A look at crystals that contain silicon through their Fermi velocity and density of states near the Fermi level

Using SIESTA 5.4.2 and the PBEsol method, we computed the Fermi velocity and density of states near the Fermi level for 12 crystals that contain silicon, and the table gathers them in one place. Before these calculations, each structure was relaxed with another method, r2SCAN. One column is different in kind: the mean atomic mass is simply worked out from the formula of each crystal.

```
crystal	mean atomic mass (u)	mean Fermi velocity (×10⁵ m/s)	DOS within 0.2 eV of the Fermi level (states/eV per atom)
NiSi2 (fluorite)	38.3	6.658	0.292
PtSi (NiAs type)	111.6	8.733	0.361
ZrMoSiC (R3m)	56.8	2.916	0.371
Ta2SiGe (Cmmm)	115.7	7.518	0.413
Ti2SiGe (Cmmm)	49.1	3.270	0.614
TaNbSi2 (R-3m)	82.5	4.959	0.640
W2SiGe (Cmmm)	117.1	6.592	0.665
TaMoSiC (R3m)	79.2	3.758	0.808
NbVSi2 (R-3m)	50.0	3.748	0.835
Mo2SiGe (Cmmm)	73.2	5.240	0.835
NbMoSi2 (R-3m)	61.3	3.924	0.894
V2SiC (R-3m)	35.5	2.825	0.988
```

The Fermi velocity ranges from 2.825 ×10⁵ m/s for V2SiC up to 8.733 ×10⁵ m/s for PtSi. The mean atomic mass and the Fermi velocity are broadly linked, in that crystals with a higher mean atomic mass mostly show a higher Fermi velocity. One exception is TaMoSiC. Its mean atomic mass of 79.2 u is higher than the 38.3 u of NiSi2, but its Fermi velocity, at 3.758 ×10⁵ m/s, is lower than that of NiSi2, at 6.658 ×10⁵ m/s. If we separate the 3 crystals that contain carbon from the rest, the mean Fermi velocity comes to 3.166 ×10⁵ m/s for that group and 5.627 ×10⁵ m/s for the others.